**On the band gaps of crystals that contain zirconium**

Calculated values of the band gaps are given below for 10 crystals that contain zirconium. They were obtained with HSE06, using VASP. The geometries had been obtained in advance by relaxation with PBE+D3(BJ). The mean atomic mass given in the table is not a result of the calculations but follows directly from the formula.

| crystal | structure | band gap (eV) | mean atomic mass (u) |
|---|---|---|---|
| ZrTe2 | CdI2 type | 0.000 | 115.47 |
| ZrWTe2Se2 | P3m1 | 0.000 | 114.70 |
| ZrSn2Te3SeS2 | P3m1 | 0.000 | 94.95 |
| ZrHfSe2S2 | Cm | 1.147 | 81.96 |
| ZrHf3Se2S6 | Pm | 1.309 | 81.42 |
| ZrAg2WS4 | P3m1 | 0.000 | 77.38 |
| ZrTiI2N2 | Pmm2 | 1.260 | 70.15 |
| ZrSnSeS3 | P3m1 | 1.152 | 64.18 |
| Zr2Br3Cl5 | P1 | 4.223 | 59.94 |
| ZrMoTeO8 | P3m1 | 4.826 | 40.25 |

In general, a higher mean atomic mass is accompanied by a smaller band gap, although the relation is not strict. An exception is provided by ZrHfSe2S2 and ZrAg2WS4. The mean atomic mass is higher for ZrHfSe2S2, at 81.96 u compared with 77.38 u, yet the band gap of ZrHfSe2S2 is larger, at 1.147 eV compared with 0.000 eV. A similar exception is presented by ZrHf3Se2S6 relative to ZrSnSeS3. The mean atomic mass of ZrHf3Se2S6 is higher (81.42 u against 64.18 u), while its band gap is larger, with 1.309 eV compared with 1.152 eV.